This table covers 10 crystals of space group I4/mmm. The columns give electron mean free path at 300 K, electron–phonon coupling constant and c-axis Drude plasma energy, calculated with PBEsol in the unnamed plane-wave code.

| crystal | electron mean free path at 300 K (nm) | electron–phonon coupling λ | c-axis Drude plasma energy (eV) |
|---|---|---|---|
| Ta2CuRh | 4.1 | 0.630 | 6.08 |
| Zr3CN2 | 8.4 | 0.477 | 5.26 |
| LaAl4 | 7.1 | 0.447 | 5.54 |
| LaIr2Si2 | 8.9 | 0.365 | 5.12 |
| Hf3C2N | 11.8 | 0.365 | 5.57 |
| Pt3W | 6.1 | 0.360 | 4.02 |
| V2Sn | 6.5 | 0.324 | 4.01 |
| TiGa3 | 12.8 | 0.211 | 4.33 |
| LuCu2Si2 | 19.5 | 0.192 | 4.61 |
| WSi2 | 46.4 | 0.083 | 3.06 |

- The electron–phonon coupling constant is largest for Ta2CuRh (0.630) and smallest for WSi2 (0.083).
- Crystals with a larger electron–phonon coupling constant mostly have a higher c-axis Drude plasma energy as well.
- Compare Zr3CN2 and Hf3C2N. For Zr3CN2, the electron–phonon coupling constant is 0.477, for Hf3C2N it is 0.365. So the electron–phonon coupling constant of Zr3CN2 is larger. But the c-axis Drude plasma energy of Zr3CN2, 5.26 eV, is lower than that of Hf3C2N, 5.57 eV.
- Compare Hf3C2N and Pt3W. The electron–phonon coupling constant is 0.365 and 0.360, nearly equal. The c-axis Drude plasma energy is 5.57 eV and 4.02 eV, clearly different.
- The mean electron–phonon coupling constant is 0.213 for the 3 crystals that contain silicon. It is 0.402 for the rest.